Below are 8 crystals of space group P3m1, each with its elastic constant C11, bulk modulus and band gap as calculated with rVV10 in the unnamed code.

```
crystal    C11 (GPa)  bulk modulus (GPa)  band gap (eV)
PtSO             247                79.9           0.60
W4TeS7           212                57.6           0.20
Ti2TeSe2S         98                37.0           0.00
ZrSnSeS3         115                36.3           0.50
Zr2TeSe2S         93                34.9           0.00
Hf2TeSe2S        101                34.2           0.00
Hf2Te3Se          89                33.3           0.00
SnBiBr            38                30.1           0.00
```

Crystals with a higher elastic constant C11 mostly have a higher bulk modulus too. ZrSnSeS3 and Ti2TeSe2S go against this. ZrSnSeS3 has the higher elastic constant C11, 115 GPa to 98 GPa, while its bulk modulus of 36.3 GPa is lower than the 37.0 GPa of Ti2TeSe2S. The elastic constant C11 does not change monotonically down the group: Ti2TeSe2S 98 GPa, Zr2TeSe2S 93 GPa, Hf2TeSe2S 101 GPa.